Computed effective electron mass and minimum direct gap for crystals of space group R-3m

The table reports effective electron mass and minimum direct gap for 6 crystals of space group R-3m. These values were not measured but calculated, with revTPSS in VASP. The geometries used here had been obtained beforehand by relaxation with PBEsol. It should be kept in mind that the mean atomic mass follows from the formula and is not a calculated result.

```
crystal    electron mass (mₑ)  mean atomic mass (u)  minimum direct gap (eV)
CsPd2O3                  3.94                  65.6                    0.797
LiInSe2                  0.36                  69.9                    1.228
CuPb2BrO2                0.60                  98.3                    1.802
LiYSe2                   0.40                  63.4                    2.725
CsNaH2                   0.52                  39.5                    2.807
CsRbH2                   0.49                  55.1                    2.962
```

Values of the minimum direct gap range from 0.797 eV for CsPd2O3 to 2.962 eV for CsRbH2. An inverse relation between mean atomic mass and minimum direct gap is seen: the crystals with a higher mean atomic mass mostly show a smaller minimum direct gap. An exception to this tendency is provided by CuPb2BrO2 and CsPd2O3: CuPb2BrO2 has the higher mean atomic mass of the two (98.3 u against 65.6 u), yet its minimum direct gap (1.802 eV) is larger than that of CsPd2O3 (0.797 eV).